For 16 films with (111) faces, the table gives the work function and density of states near the Fermi level, all calculated in VASP 6.6.1 at the r2SCAN level. Before these calculations, all structures had been relaxed with PBE.

| crystal | crystal structure | film | work function (eV) | DOS within 0.2 eV of the Fermi level (states/eV per atom) |
|---|---|---|---|---|
| K(111) | bcc | 7.6 Å | 2.11 | 0.8 |
| LiZn(111) | Fd-3m | 3.6 Å | 2.93 | 0.5 |
| LaBi3(111) | Cu3Au type | 8.7 Å | 3.86 | 0.5 |
| CeSn3(111) | – | 8 Å, Ce at the surface | 3.94 | 1.7 |
| CeY2Sn9(111) | – | 8 Å, Y at the surface | 4.05 | 0.7 |
| TiH2(111) | fluorite | 7.7 Å | 4.10 | 0.6 |
| Mg4Hg2Sn3(111) | – | 12 Å, Hg at the surface | 4.14 | 0.1 |
| NiSi2(111) | fluorite | 9.4 Å | 4.63 | 0.3 |
| ZrIr3(111) | Cu3Au type | 11.5 Å | 4.73 | 0.9 |
| Cu(111) | fcc | 16.8 Å | 4.78 | 0.3 |
| ScPt3(111) | Cu3Au type | 9.2 Å | 4.89 | 0.9 |
| CuAu(111) | – | 8 Å, Au at the surface | 4.98 | 0.3 |
| Ni3Pd(111) | Cu3Au type | 4.2 Å | 4.98 | 1.2 |
| Ru(111) | fcc | 4.4 Å | 5.06 | 1.4 |
| TaIr3(111) | Cu3Au type | 9.1 Å | 5.31 | 0.8 |
| PdSe2(111) | Pa-3 | 10.9 Å | 5.62 | 0.7 |

The work function doesn't follow the density of states near the Fermi level in any obvious pattern across this table. Among these, CeSn3(111) has the highest density of states near the Fermi level (1.7 states/eV per atom) and Mg4Hg2Sn3(111) has the lowest density of states near the Fermi level (0.1 states/eV per atom).